## Calculated Poisson's ratio, maximum zone-centre phonon frequency without LO shift, isotopically pure lattice thermal conductivity at 300 K and band gap for crystals that contain arsenic

Here we look at 9 crystals that contain arsenic. The table shows their Poisson's ratio, maximum zone-centre phonon frequency without LO shift, isotopically pure lattice thermal conductivity at 300 K and band gap. We calculated these values with PBEsol, using the unnamed plane-wave code.

| crystal | Poisson's ratio | max. phonon at Γ, no LO shift (cm⁻¹) | lattice thermal conductivity at 300 K, single isotopes (W/(m K)) | band gap (eV) |
|---|---|---|---|---|
| In5Sb3As2 (Imm2) | 0.293 | 210.51 | 9 | 0.000 |
| Ga5Sb4As (R3m) | 0.254 | 246.90 | 18 | 0.000 |
| In4SbAs2P (R3m) | 0.301 | 302.51 | 10 | 0.000 |
| AlGa3Bi2As2 (Cmm2) | 0.272 | 318.24 | 10 | 0.000 |
| AlGa2Sb2As (Imm2) | 0.256 | 323.93 | 22 | 0.530 |
| Al5Sb4As (R3m) | 0.272 | 352.68 | 27 | 0.419 |
| AlGaSbAs (P3m1) | 0.268 | 356.34 | 16 | 0.000 |
| CdSiAs2 (I-42d) | 0.292 | 380.42 | 7 | 0.602 |
| AlGa5As2P4 (P3m1) | 0.238 | 454.50 | 24 | 0.383 |

Which crystal has the highest Poisson's ratio? The answer is In4SbAs2P, with 0.301. The lowest Poisson's ratio is found for AlGa5As2P4, with 0.238. A pattern appears when we sort by Poisson's ratio. As the Poisson's ratio becomes higher, the isotopically pure lattice thermal conductivity at 300 K mostly becomes lower. Some crystals may break the pattern. Be careful with this trend. For Al5Sb4As, the Poisson's ratio is 0.272 and the isotopically pure lattice thermal conductivity at 300 K is 27 W/(m K). For Ga5Sb4As, the Poisson's ratio is 0.254 and the isotopically pure lattice thermal conductivity at 300 K is 18 W/(m K). Here the higher Poisson's ratio comes with an isotopically pure lattice thermal conductivity at 300 K that is higher. In4SbAs2P and CdSiAs2 give a further exception. Look first at the Poisson's ratio. In4SbAs2P has 0.301, and CdSiAs2 has 0.292. Now look at the isotopically pure lattice thermal conductivity at 300 K. In4SbAs2P has 10 W/(m K), and CdSiAs2 has 7 W/(m K). So the isotopically pure lattice thermal conductivity at 300 K of In4SbAs2P is higher, even though its Poisson's ratio is higher. Some crystals contain gallium. There are 5 of them. On average, their Poisson's ratio is 0.258. For the others, the average is 0.289.